## Calculated density of states near the Fermi level and work function of films that contain palladium

The table below lists the density of states near the Fermi level and work function of 7 films that contain palladium, which I calculated with PBE in VASP 6.6.1.

| crystal | crystal structure | film | DOS within 0.2 eV of the Fermi level (states/eV per atom) | work function (eV) |
|---|---|---|---|---|
| Ba2PdO3(100) | – | 10 Å, Ba at the surface | 0.3 | 2.5 |
| PdSe2(001) | Pa-3 | 9.4 Å | 0.4 | 4.9 |
| Ta2Ni5Pd5Si5Ge3(100) | – | 8 Å, Ta at the surface | 0.5 | 4.4 |
| NiPdSi2(010) | Pmc2_1 | 5.9 Å | 0.6 | 4.3 |
| CuPd2(110) | – | 8 Å, Cu at the surface | 1.4 | 4.8 |
| Au2Pd7(110) | – | 12 Å, Au at the surface | 1.7 | 5.2 |
| PdRh2(001) | – | 12 Å, Pd at the surface | 1.7 | 5.0 |

In this set, the work function is largest for Au2Pd7(110) and smallest for Ba2PdO3(100). The work function and the density of states near the Fermi level mostly rise together in this table: a larger work function usually goes with a higher density of states near the Fermi level. The tendency does not hold for PdSe2(001) and NiPdSi2(010). The work function of PdSe2(001) is larger (4.9 eV, against 4.3 eV for NiPdSi2(010)). Its density of states near the Fermi level is lower (0.4 states/eV per atom, against 0.6 states/eV per atom).